Calculated with LDA in SIESTA, the minimum direct gap, density and volume per atom of 7 crystals that contain aluminium are collected in the table below. Densities from LDA are usually slightly too high, because its volumes are slightly smaller than measured.

```
crystal,structure,minimum direct gap (eV),density (g/cm³),volume per atom (Å³)
GaAlN2,P-4m2,3.2,4.85,10.7
YAl5N6,R32,2.6,3.98,10.7
Sc2Al3In3N8,Cmm2,1.9,5.06,12.9
AlGa2P3,Imm2,1.9,3.59,20.0
MgAl2Se4,R-3m,1.1,4.00,23.4
AlGa2As3,Imm2,1.0,4.80,22.5
AlGa2Sb3,Imm2,0.5,5.18,28.4
```

Where volume per atom is larger, minimum direct gap is usually smaller. Compare MgAl2Se4 with AlGa2As3. The volume per atom of MgAl2Se4 is larger (23.4 Å³ against 22.5 Å³), yet its minimum direct gap (1.1 eV) is larger than that of AlGa2As3 (1.0 eV). For the 3 entries that contain nitrogen, the mean volume per atom comes to 11.4 Å³. For the rest it is 23.6 Å³.